Band gaps across crystals that contain oxygen

Take 9 crystals that contain oxygen. Their band gaps were worked out with LDA in the unnamed code, and that is what the table shows. The mean atomic mass column is different from the others, since it comes straight from the formula rather than from any calculation.

```
crystal	mean atomic mass (u)	band gap (eV)
CO2 (I-42d)	14.67	7.60
SiO2 (C222_1)	20.03	5.55
MgPH6NO5 (Pmn2_1)	11.09	5.24
SrZrO3 (Imma)	45.37	3.63
Sb2O3 (Fd-3m)	58.30	2.76
Ga2O3 (Cmcm)	37.49	1.79
NaNbO3 (P4/mbm)	32.78	1.70
BaSnO3 (cubic perovskite)	60.81	0.83
SnO (P4/nmm)	67.35	0.00
```

CO2 comes out with the largest band gap in the table, 7.60 eV, while SnO has the smallest, 0.00 eV. If you sort by mean atomic mass, the band gaps tend to drop as you go, so a higher mean atomic mass mostly goes with a smaller band gap. Compare SrZrO3 with NaNbO3. The mean atomic mass is higher for SrZrO3 (45.37 u against 32.78 u), but the band gap of SrZrO3 is larger (3.63 eV against 1.70 eV). Band gaps calculated with LDA usually come out smaller than measured ones.